The table below lists formation energy, density of states near the Fermi level and mean nearest-neighbour distance for 16 crystals that contain thorium, all calculated with r2SCAN+SOC in the unnamed plane-wave code.

```json
[
  {"crystal": "ThSi (CsCl type)", "formation energy (eV/atom)": -0.3741, "DOS within 0.2 eV of the Fermi level (states/eV per atom)": 1.263, "mean nearest-neighbour distance (Å)": 3.149},
  {"crystal": "Th2Ge (I4/mcm)", "formation energy (eV/atom)": -0.6496, "DOS within 0.2 eV of the Fermi level (states/eV per atom)": 0.642, "mean nearest-neighbour distance (Å)": 3.125},
  {"crystal": "Th2Al (I4/mcm)", "formation energy (eV/atom)": -0.2802, "DOS within 0.2 eV of the Fermi level (states/eV per atom)": 0.906, "mean nearest-neighbour distance (Å)": 3.114},
  {"crystal": "Th2Ga (I4/mcm)", "formation energy (eV/atom)": -0.4308, "DOS within 0.2 eV of the Fermi level (states/eV per atom)": 0.882, "mean nearest-neighbour distance (Å)": 3.108},
  {"crystal": "Th2Si (I4/mcm)", "formation energy (eV/atom)": -0.5696, "DOS within 0.2 eV of the Fermi level (states/eV per atom)": 0.662, "mean nearest-neighbour distance (Å)": 3.090},
  {"crystal": "ThSi (NiAs type)", "formation energy (eV/atom)": -0.4363, "DOS within 0.2 eV of the Fermi level (states/eV per atom)": 0.721, "mean nearest-neighbour distance (Å)": 3.054},
  {"crystal": "Th2Cu (I4/mcm)", "formation energy (eV/atom)": -0.0985, "DOS within 0.2 eV of the Fermi level (states/eV per atom)": 1.075, "mean nearest-neighbour distance (Å)": 3.016},
  {"crystal": "ThPt3 (Cu3Au type)", "formation energy (eV/atom)": -1.0891, "DOS within 0.2 eV of the Fermi level (states/eV per atom)": 0.606, "mean nearest-neighbour distance (Å)": 2.978},
  {"crystal": "ThAs2 (P4/nmm)", "formation energy (eV/atom)": -1.2209, "DOS within 0.2 eV of the Fermi level (states/eV per atom)": 0.329, "mean nearest-neighbour distance (Å)": 2.959},
  {"crystal": "ThRh3 (Cu3Au type)", "formation energy (eV/atom)": -0.7453, "DOS within 0.2 eV of the Fermi level (states/eV per atom)": 0.836, "mean nearest-neighbour distance (Å)": 2.900},
  {"crystal": "Th3Si2 (P4/mbm)", "formation energy (eV/atom)": -0.6988, "DOS within 0.2 eV of the Fermi level (states/eV per atom)": 0.772, "mean nearest-neighbour distance (Å)": 2.876},
  {"crystal": "ThP2 (P4/nmm)", "formation energy (eV/atom)": -1.1724, "DOS within 0.2 eV of the Fermi level (states/eV per atom)": 0.400, "mean nearest-neighbour distance (Å)": 2.867},
  {"crystal": "ThCu2Sn2 (P4/nmm)", "formation energy (eV/atom)": -0.3688, "DOS within 0.2 eV of the Fermi level (states/eV per atom)": 0.250, "mean nearest-neighbour distance (Å)": 2.715},
  {"crystal": "ThSi2 (I4_1/amd)", "formation energy (eV/atom)": -0.6150, "DOS within 0.2 eV of the Fermi level (states/eV per atom)": 0.649, "mean nearest-neighbour distance (Å)": 2.645},
  {"crystal": "ThSi2 (P6/mmm)", "formation energy (eV/atom)": -0.6272, "DOS within 0.2 eV of the Fermi level (states/eV per atom)": 0.459, "mean nearest-neighbour distance (Å)": 2.637},
  {"crystal": "ThCu2Ge2 (P4/nmm)", "formation energy (eV/atom)": -0.5161, "DOS within 0.2 eV of the Fermi level (states/eV per atom)": 0.259, "mean nearest-neighbour distance (Å)": 2.576}
]
```

ThSi (CsCl type) comes out on top for mean nearest-neighbour distance with 3.149 Å, while ThCu2Ge2 sits at the bottom with 2.576 Å. In most cases a higher density of states near the Fermi level goes along with a larger mean nearest-neighbour distance. The trend breaks for Th2Cu and Th2Ge. With 1.075 states/eV per atom against 0.642 states/eV per atom, the density of states near the Fermi level of Th2Cu is higher, while its mean nearest-neighbour distance of 3.016 Å is smaller than the 3.125 Å of Th2Ge.